Calculated minimum direct gap and volume per atom for crystals that contain aluminium

Using the unnamed code and r2SCAN+D3(BJ)-ATM, the minimum direct gap and volume per atom were calculated for 13 crystals that contain aluminium. The results are tabulated below.

\begin{tabular}{lrrr}
\hline
crystal & structure & minimum direct gap (eV) & volume per atom (Å³) \\
\hline
AlN & rock salt & 6.643 & 8.17 \\
LiAlO2 & P4\_12\_12 & 5.555 & 10.29 \\
KAlO2 & P4\_12\_12 & 4.655 & 14.47 \\
ScAlO3 & R-3c & 4.521 & 9.35 \\
NaAlO2 & P4\_12\_12 & 4.486 & 12.29 \\
LaAlO3 & R-3c & 4.430 & 10.83 \\
AlP & zinc blende & 3.998 & 20.35 \\
AlAgO2 & P6\_3/mmc & 3.031 & 10.93 \\
AlAgS2 & P6\_3/mmc & 2.245 & 19.40 \\
AlAgSe2 & P6\_3/mmc & 1.487 & 22.84 \\
GaAlAs2 & P3m1 & 1.345 & 22.57 \\
AlInAs2 & P3m1 & 0.922 & 25.31 \\
AlBAs2 & P3m1 & 0.346 & 17.98 \\
\hline
\end{tabular}

The volumes per atom and minimum direct gaps broadly run against each other: where the volume per atom is larger, the minimum direct gap is mostly smaller. The trend does not hold for KAlO2 and LaAlO3. Although the volume per atom of KAlO2 is larger (14.47 Å³ compared with 10.83 Å³), its minimum direct gap of 4.655 eV is larger than the 4.430 eV of LaAlO3. Averaged over the 3 crystals that contain arsenic, the minimum direct gap is 0.871 eV. The remaining crystals average 4.105 eV.